Crystals with the Heusler structure: mean nearest-neighbour distance and density

For 19 crystals with the Heusler structure we calculated the mean nearest-neighbour distance and density with r2SCAN, using the unnamed code, and the results are collected in the following table. We list the mean atomic mass for reference. It is worked out from the formula, not from the calculations.

| crystal | mean nearest-neighbour distance (Å) | density (g/cm³) | mean atomic mass (u) |
|---|---|---|---|
| Al2FeCo | 2.453 | 6.2 | 42.19 |
| MgCo2Si | 2.441 | 6.3 | 42.56 |
| Al2CoCu | 2.501 | 6.1 | 44.11 |
| TiAlNi2 | 2.532 | 6.4 | 48.06 |
| VCo2Si | 2.438 | 7.3 | 49.22 |
| LiNi2Ge | 2.431 | 7.4 | 49.24 |
| LiCo2Ge | 2.399 | 7.7 | 49.36 |
| Al2FeRh | 2.525 | 7.1 | 53.18 |
| ZrAlNi2 | 2.634 | 6.9 | 58.90 |
| TiCo2Ge | 2.513 | 8.1 | 59.59 |
| ZnFeCo2 | 2.455 | 8.7 | 59.77 |
| HfAlNi2 | 2.616 | 9.7 | 80.71 |
| YInCu2 | 2.856 | 7.7 | 82.70 |
| V2FeW | 2.565 | 10.9 | 85.39 |
| Zn2CuAu | 2.638 | 11.5 | 97.82 |
| TaAlRu2 | 2.662 | 11.7 | 102.52 |
| LiPd2Pb | 2.786 | 10.7 | 106.75 |
| TiZnPt2 | 2.688 | 14.0 | 125.85 |
| PtWGe2 | 2.695 | 14.4 | 131.05 |

As a rule of thumb for this table, the density is higher in crystals whose mean atomic mass is higher. ZrAlNi2 and LiNi2Ge go against this. Although ZrAlNi2 has the higher mean atomic mass of the two, 58.90 u against 49.24 u, its density is lower, 6.9 g/cm³ against 7.4 g/cm³. Because density equals the mean atomic mass over the volume per atom, a crystal with heavier atoms can still be the less dense one if those atoms take up enough room. This is what happens for ZrAlNi2, with a volume per atom of 14.1 Å³ against 11.1 Å³ for LiNi2Ge. The highest density belongs to PtWGe2 (14.4 g/cm³). The lowest density belongs to Al2CoCu (6.1 g/cm³). Replacing one element by heavier members of its group, TiAlNi2 6.4 g/cm³, ZrAlNi2 6.9 g/cm³, HfAlNi2 9.7 g/cm³, raises the density each time.